MACE 0.3.16 was used with MACE-MPA-0 to calculate the change in volume per atom, distance to the site's neighbours and substitution energy of the 9 point defects in crystals that contain silicon tabulated below.

```
crystal    crystal structure                      defect  change in volume (%)  mean distance to neighbours (Å)  substitution energy (eV)
HfSi2SnO8              I-4m2   B-doped, cell of 36 atoms                 −1.95                           1.5177                       3.0
Si4Ge3C                  R3m  Co-doped, cell of 32 atoms                 −1.71                           1.7550                       0.4
SiC                 wurtzite   B-doped, cell of 36 atoms                  0.90                           1.9325                       1.7
In2Si2O7               Fd-3m  Zn-doped, cell of 44 atoms                 −0.73                           1.9541                       0.7
SiN2                    Pa-3  Ge-doped, cell of 24 atoms                  1.86                           1.9580                       2.7
W2Mo3Si3                Ibam  Al-doped, cell of 32 atoms                  0.48                           2.5875                       0.5
TiSi2                   Cmcm   W-doped, cell of 30 atoms                 −0.96                           2.6566                       1.4
CoSi                   P2_13  Bi-doped, cell of 32 atoms                  3.97                           2.6806                       4.3
HfTi3Si8                C222  Mg-doped, cell of 24 atoms                  1.39                           2.8118                       2.5
```

The largest change in volume per atom in the table belongs to Bi-doped CoSi (3.97 %), and the smallest to B-doped HfSi2SnO8 (−1.95 %). As a rule, though not without exception, a larger change in volume per atom is accompanied by a larger distance to the site's neighbours in this set. One counter-example is B-doped SiC, whose change in volume per atom of 0.90 % is larger than the −0.96 % of W-doped TiSi2. Even so, its distance to the site's neighbours is smaller, at 1.9325 Å compared with 2.6566 Å. The pure elements serve as the source and sink of exchanged atoms, and all defects are neutral.